This table covers density and mean nearest-neighbour distance for 11 crystals that contain chromium. The numbers come from calculations. They were run in UPET 0.3.1 with PET-OMAD-S. The mean atomic mass is known from the formula alone. The calculations do not produce it.

```
crystal        structure  density (g/cm³)  mean atomic mass (u)  mean nearest-neighbour distance (Å)
CrMoO6              P4mm            3.724                    30                                 1.70
CrW3O12               Cm            6.069                    50                                 1.76
Cr3GaN             Pm-3m            7.391                    48                                 2.04
NbCrN             P4/nmm            8.040                    53                                 2.05
Cr5B3             I4/mcm            6.796                    37                                 2.07
TiCr3Al2C2          P3m1            5.126                    35                                 2.14
NbCrAlC            P-6m2            6.048                    46                                 2.21
NbCrGe             P-62m            8.405                    73                                 2.50
V3Cr               Fm-3m            6.868                    51                                 2.52
CrWSi4              Cmmm            7.641                    58                                 2.53
MgCr6Al2GaAs3      P-6m2            6.389                    53                                 2.53
```

- Compare the mean atomic mass with the density. Crystals with a higher mean atomic mass mostly have a higher density too. This is a tendency, not a rule.
- An exception is MgCr6Al2GaAs3 compared with Cr3GaN. Its mean atomic mass is higher: 53 u versus 48 u. Its density is lower: 6.389 g/cm³ versus 7.391 g/cm³.
- More room per atom explains why MgCr6Al2GaAs3 is less dense than Cr3GaN. The volume per atom of MgCr6Al2GaAs3 is 13.69 Å³. That of Cr3GaN is 10.77 Å³. This holds even though MgCr6Al2GaAs3 has the heavier atoms. Density is mean atomic mass over volume per atom.
- The same kind of exception appears with CrW3O12 and Cr5B3. CrW3O12 has the higher mean atomic mass of the two. It has 50 u, and Cr5B3 has 37 u. The density of CrW3O12 is nonetheless lower. CrW3O12 has 6.069 g/cm³, and Cr5B3 has 6.796 g/cm³.
- CrW3O12 is the less dense crystal, although its atoms are heavier. The volume per atom settles it. It is 13.60 Å³ for CrW3O12 and 8.93 Å³ for Cr5B3. Density equals mean atomic mass over volume per atom. The larger volume outweighs the larger mass.